The table lists the electron affinity, ionisation energy and band gap of 18 films with (001) faces, calculated with HSE06@PBE in GPAW. Before these calculations, the geometries were relaxed with PBEsol.

| crystal | crystal structure | film | electron affinity (eV) | ionisation energy (eV) | band gap (eV) |
|---|---|---|---|---|---|
| Ir2SbAsS2(001) | P2_1 | 11.8 Å | 4.4 | 5.39 | 1.0 |
| PbTe(001) | rock salt | 9.7 Å | 3.5 | 4.66 | 1.1 |
| YN(001) | rock salt | 7.3 Å | 2.4 | 3.89 | 1.4 |
| BaO(001) | rock salt | 8.4 Å | 1.0 | 4.24 | 3.2 |
| CaSe(001) | rock salt | 11.8 Å | 2.1 | 5.36 | 3.3 |
| KNa2SbS4(001) | I-42m | 7.8 Å | 3.5 | 6.97 | 3.5 |
| SrS(001) | rock salt | 14.9 Å | 1.8 | 5.26 | 3.5 |
| ZrO2(001) | rutile | 4.8 Å | 1.5 | 5.90 | 4.4 |
| MgGeO3(001) | C2/c | 5.1 Å | 3.2 | 7.74 | 4.6 |
| ZnWO4(001) | P2/c | 9.9 Å | 4.3 | 9.05 | 4.8 |
| CsI(001) | rock salt | 15.3 Å | 1.3 | 6.13 | 4.9 |
| NbGaO4(001) | C2/m | 6.3 Å | 2.5 | 8.06 | 5.6 |
| HfO2(001) | P2_1/c | 10.3 Å | 2.8 | 8.32 | 5.6 |
| LuNbO4(001) | P2/c | 7.8 Å | 2.9 | 8.51 | 5.6 |
| AlHO2(001) | Pa-3 | 7.1 Å | 2.4 | 8.18 | 5.8 |
| SiGeO4(001) | P2_1/c | 4.7 Å | 3.3 | 9.59 | 6.3 |
| Na2SO4(001) | Fddd | 6.2 Å | 1.9 | 8.38 | 6.5 |
| Mg2Zn3F10(001) | – | 8 Å, Mg at the surface | 2.5 | 9.15 | 6.6 |

The band gap ranges from 1.0 eV for Ir2SbAsS2(001) to 6.6 eV for Mg2Zn3F10(001). Crystals with a larger band gap tend to have a higher ionisation energy as well. The trend does not hold for AlHO2(001) relative to ZnWO4(001). The band gap is larger for AlHO2(001) (5.8 eV) than for ZnWO4(001) (4.8 eV), while the ionisation energy is lower for AlHO2(001) (8.18 eV) than for ZnWO4(001) (9.05 eV). BaO(001) and Ir2SbAsS2(001) also break the trend: the band gap of BaO(001) is larger, at 3.2 eV compared with 1.0 eV, yet its ionisation energy is lower, at 4.24 eV compared with 5.39 eV. The 10 crystals that contain oxygen have a mean band gap of 5.2 eV, the others one of 3.2 eV.